Computed density of states near the Fermi level and defect formation energy for a set of point defects in crystals that contain indium

Listed in this table are 18 point defects in crystals that contain indium, together with their density of states near the Fermi level and defect formation energy. All values were calculated with PBEsol using the unnamed code.

```
crystal      crystal structure                                                       defect  DOS within 0.4 eV of the Fermi level (states/eV per atom)  defect formation energy (eV)
LiIn2Ru                Heusler                                 Li vacancy, cell of 31 atoms                                                      0.469                         0.758
In2Co3S2                  R-3m                          In-on-Co antisite, cell of 28 atoms                                                      0.548                         1.726
In2Ag3Au3                 Pmm2                   Ag vacancy (site 1 of 3), cell of 31 atoms                                                      0.289                         0.493
In3Cu8Sn                   R3m        In vacancy (next to 12 Cu and 4 In), cell of 35 atoms                                                      0.304                         0.727
ScInCu                P6_3/mmc                            Sc interstitial, cell of 37 atoms                                                      0.678                         1.404
In2Ag9Sn                  Cmmm                   Ag vacancy (site 2 of 4), cell of 23 atoms                                                      0.319                         0.633
Ga2InB2Sb5                 R3m             Sb-on-B antisite (site 2 of 2), cell of 30 atoms                                                      0.190                        -0.576
In4CuAg                   I422                          Ag-on-Cu antisite, cell of 24 atoms                                                      0.363                        -0.195
Li4InAg2Bi                 R3m  Ag vacancy (next to 1 Bi, 3 In and 10 Li), cell of 31 atoms                                                      0.270                         1.031
InBiSbAs                   R3m                          Bi-on-As antisite, cell of 28 atoms                                                      0.539                        -0.053
GaIn3Sb2As2                 Pm                            In interstitial, cell of 33 atoms                                                      0.403                         1.082
In4BSb3As2                 R3m            In-on-As antisite (site 2 of 2), cell of 30 atoms                                                      0.246                         1.841
In4As2PN                   R3m                   In vacancy (next to 1 N), cell of 31 atoms                                                      0.281                         3.981
InSnPBr                    R3m                           Sn-on-P antisite, cell of 28 atoms                                                      0.372                         0.555
Sc4InN3               P6_3/mmc                    N vacancy (site 2 of 2), cell of 47 atoms                                                      0.316                         4.604
RbIn2Au4                I4/mcm                                 In vacancy, cell of 27 atoms                                                      0.311                         1.640
InBP2                      R3m                    P vacancy (4-fold site), cell of 27 atoms                                                      0.136                        -0.440
Zr2InC                P6_3/mmc                                  C vacancy, cell of 31 atoms                                                      0.421                         3.230
```

No clear relation between the density of states near the Fermi level and the defect formation energy can be discerned in this table. Taking separately the 3 crystals that contain boron, one obtains a mean density of states near the Fermi level of 0.191 states/eV per atom. The remaining crystals give 0.392 states/eV per atom. The Ag vacancy in In2Ag9Sn and the N vacancy in Sc4InN3 have nearly the same density of states near the Fermi level (0.319 states/eV per atom and 0.316 states/eV per atom) but clearly different values of defect formation energy (0.633 eV and 4.604 eV). Of the crystals in the table, the Sc interstitial in ScInCu has the highest density of states near the Fermi level, at 0.678 states/eV per atom, and the P vacancy in InBP2 the lowest, at 0.136 states/eV per atom.